## Calculated mean nearest-neighbour distance and density of crystals of space group P4/nmm

Calculations with PET-OMAD-S in UPET gave the mean nearest-neighbour distance and density of 10 crystals of space group P4/nmm. These values are collected in the table.

| crystal | mean nearest-neighbour distance (Å) | density (g/cm³) |
|---|---|---|
| HfAg | 2.855 | 12.63 |
| TiAl | 2.792 | 3.84 |
| LiZnSb | 2.756 | 5.31 |
| HfSiTe | 2.745 | 8.69 |
| NbMo | 2.743 | 9.59 |
| In2AsP | 2.729 | 6.49 |
| AuRh | 2.684 | 16.35 |
| PbHCl | 2.604 | 7.26 |
| LaCuSO | 2.366 | 6.37 |
| Al2GaN3 | 2.022 | 5.28 |

The mean nearest-neighbour distance and the density are not clearly related here.